### Crystals that contain oxygen: density and mean nearest-neighbour distance

The table below lists density and mean nearest-neighbour distance for 11 crystals that contain oxygen. All values were calculated with MACE-MPA-0+D3(BJ) in MACE.

```
crystal	density (g/cm³)	mean nearest-neighbour distance (Å)
PbO (Pbcm)	9.557	2.2645
Sr2LuFeO6 (Fm-3m)	6.421	2.1055
Ba2ZrTiO6 (P4mm)	5.971	2.1519
Si3SnO8 (C2/m)	5.113	1.8108
Li2ZrTeO6 (R3)	4.971	1.9664
MgZnO2 (Pmma)	4.472	1.9932
MgZnSiGeO6 (Cc)	4.243	1.7562
Zn2P2O7 (C2/m)	4.203	1.6255
AlAsO4 (P3_121)	3.292	1.7146
KGaSiO4 (P6_3)	3.152	1.8502
GeO2 (Ima2)	3.006	1.7566
```

The density of PbO is the highest here, 9.557 g/cm³. The density of GeO2 is the lowest, 3.006 g/cm³. Crystals with a larger mean nearest-neighbour distance mostly have a higher density as well. It is a tendency, not a strict rule. KGaSiO4 is one case that doesn't fit. Its mean nearest-neighbour distance of 1.8502 Å is larger than the 1.7562 Å of MgZnSiGeO6. Its density of 3.152 g/cm³ is lower than the 4.243 g/cm³ of MgZnSiGeO6.